The table below lists the longitudinal speed of sound, Poisson's ratio, estimated Vickers hardness and transverse speed of sound of 10 crystals that contain tin, as calculated with PBEsol in the unnamed code.

```
crystal,longitudinal speed of sound (km/s),Poisson's ratio,estimated Vickers hardness (GPa),transverse speed of sound (km/s)
Si3Sn3N8 (Cc),7.006,0.31,10.0,3.67
Si3GeSn2N8 (Cc),7.686,0.29,12.3,4.15
Si3Ge2SnN8 (Cc),8.244,0.28,14.0,4.53
Si3Sn3N8 (Imm2),7.992,0.26,18.9,4.53
Si2GeSn3N8 (Cm),7.647,0.26,18.2,4.33
Ge3Sn3N8 (Imm2),7.072,0.25,17.5,4.07
SiGe2Sn3N8 (Cm),7.381,0.25,18.5,4.26
SiGe2Sn3 (P3m1),4.375,0.25,5.0,2.53
SnC7 (P-43m),10.255,0.21,30.9,6.22
Si4SnC5 (P3m1),9.702,0.20,22.8,5.97
```

The estimated Vickers hardness ranged from 5.0 GPa for SiGe2Sn3 to 30.9 GPa for SnC7. A higher estimated Vickers hardness was usually found in the crystals whose transverse speed of sound was higher. One exception was Si3Ge2SnN8, whose transverse speed of sound of 4.53 km/s was higher than the 4.26 km/s of SiGe2Sn3N8, while its estimated Vickers hardness, 14.0 GPa, was lower than that of SiGe2Sn3N8, 18.5 GPa.

Whether every one of these crystals could be synthesised was not addressed by the calculations. Some were known only as hypothetical structures.